# Fermi velocity and elastic constant C11 of crystals with the rock-salt structure: calculated values

The following table gives calculated values of the Fermi velocity and elastic constant C11 for 12 crystals with the rock-salt structure. All calculations were carried out with r2SCAN in VASP.

| crystal | mean Fermi velocity (×10⁵ m/s) | C11 (GPa) |
|---|---|---|
| CeO | 2.10 | 345 |
| YO | 8.63 | 340 |
| GeC | 7.16 | 308 |
| LaO | 7.16 | 266 |
| InC | 7.99 | 238 |
| EuO | 0.85 | 217 |
| GaP | 8.09 | 185 |
| NdSe | 1.54 | 173 |
| GeSn | 13.38 | 144 |
| CrTe | 7.64 | 140 |
| EuSe | 1.52 | 123 |
| BiSe | 10.00 | 114 |

No clear relation between the elastic constant C11 and the Fermi velocity appeared in this table. Although CeO and YO hardly differed in elastic constant C11 (345 GPa against 340 GPa), they differed clearly in Fermi velocity, which was 2.10 ×10⁵ m/s for CeO and 8.63 ×10⁵ m/s for YO. The highest elastic constant C11 in the table was that of CeO, 345 GPa, and the lowest was that of BiSe, 114 GPa. Averaged over the 4 crystals that contain oxygen, the elastic constant C11 came to 292 GPa, against 178 GPa for the remaining crystals.